# Calculated volume per atom and formation energy for crystals that contain sulfur

For 13 crystals that contain sulfur, the table reports the volume per atom and formation energy, computed at the PET-OMat-S level in UPET.

```
crystal            volume per atom (Å³)  formation energy (eV/atom)
Be3Cd3TeS5 (P3m1)                 21.26                      -0.603
ZnCo4NiS8 (F-43m)                 15.26                      -0.477
Mg3CdS4 (P3m1)                    23.85                      -1.225
Co2PdS4 (spinel)                  15.68                      -0.411
HgS (P6_3mc)                      26.98                      -0.123
Zn2CdSe2S (I-4m2)                 24.33                      -0.690
MgGa2S4 (Cccm)                    20.71                      -0.760
Pb6SeS5 (C2/m)                    27.57                      -0.551
Pb10TeSeS8 (P-1)                  28.15                      -0.528
NaGaS2 (I4/mcm)                   20.80                      -0.916
Sc2MnS3 (Immm)                    17.51                      -1.437
Mg2Pb4SeS5 (P3m1)                 31.78                      -0.683
MgCdS2 (P4/mmm)                   19.52                      -0.946
```

Mg2Pb4SeS5 shows the largest volume per atom in the set, 31.78 Å³, while ZnCo4NiS8 shows the smallest, 15.26 Å³. The formation energy does not follow the volume per atom in any evident way within this set. Averaged over the 3 crystals that contain lead, the volume per atom is 29.17 Å³, while the remaining crystals average 20.59 Å³.